The minimum direct gaps of 6 crystals of space group Cmcm were calculated with PBEsol, using VASP 6.6.1, and are given in the table. Structures were relaxed beforehand with PBE. The mean atomic mass column comes from the formula, not from the calculations.

\begin{tabular}{lrr}
\hline
crystal & minimum direct gap (eV) & mean atomic mass (u) \\
\hline
Si & 0.5 & 28.09 \\
SrCuBiSe3 & 1.1 & 99.51 \\
MgTi2O5 & 2.7 & 25.00 \\
C & 3.5 & 12.01 \\
MgZr2O5 & 4.4 & 35.84 \\
MgHf2O5 & 4.7 & 57.66 \\
\hline
\end{tabular}

The largest minimum direct gap belongs to MgHf2O5 (4.7 eV), the smallest minimum direct gap to Si (0.5 eV). Minimum direct gap and mean atomic mass are not clearly related here. Mean minimum direct gap: 3.9 eV for the 3 crystals that contain oxygen, 1.7 eV for the others. Replacing one element by the next of its group, going down, raises minimum direct gap each time: MgTi2O5 2.7 eV, MgZr2O5 4.4 eV, MgHf2O5 4.7 eV.